The table below lists minimum direct gap, maximum zone-centre phonon frequency without LO shift, mean nearest-neighbour distance and density for 11 crystals of two elements, all calculated with PBEsol+D3(BJ) in SIESTA.

| crystal | minimum direct gap (eV) | max. phonon at Γ, no LO shift (cm⁻¹) | mean nearest-neighbour distance (Å) | density (g/cm³) |
|---|---|---|---|---|
| CO2 (P4_12_12) | 6.51 | 1265.98 | 1.38 | 3.3 |
| KF (rock salt) | 6.39 | 206.08 | 2.61 | 2.7 |
| Li2O (antifluorite) | 5.45 | 579.24 | 1.97 | 2.1 |
| MgI2 (R-3m) | 3.51 | 287.42 | 2.90 | 4.8 |
| Na2S (antifluorite) | 2.66 | 228.97 | 2.78 | 2.0 |
| GaP (zinc blende) | 2.13 | 373.49 | 2.35 | 4.2 |
| GaN (wurtzite) | 1.99 | 694.24 | 1.94 | 6.1 |
| AlAs (wurtzite) | 1.87 | 369.75 | 2.45 | 3.7 |
| GaN (zinc blende) | 1.85 | 554.72 | 1.94 | 6.1 |
| PbSe (zinc blende) | 1.12 | 122.85 | 2.94 | 6.1 |
| InTe (P6_3/mmc) | 0.38 | 216.37 | 2.80 | 5.9 |

CO2 shows the largest minimum direct gap in the table (6.51 eV), while InTe shows the smallest (0.38 eV). Crystals with a larger minimum direct gap tend to have a lower density. Against the trend, CO2 combines a larger minimum direct gap than Na2S (6.51 eV versus 2.66 eV) with a higher density (3.3 g/cm³ versus 2.0 g/cm³). In the comparison of MgI2 with AlAs, too, the tendency does not hold. With 3.51 eV, MgI2 has the larger minimum direct gap of the two (AlAs: 1.87 eV), yet its density of 4.8 g/cm³ is higher than the 3.7 g/cm³ found for AlAs. Similar minimum direct gap does not imply similar density: AlAs (1.87 eV, 3.7 g/cm³) and GaN (zinc blende) (1.85 eV, 6.1 g/cm³) show this.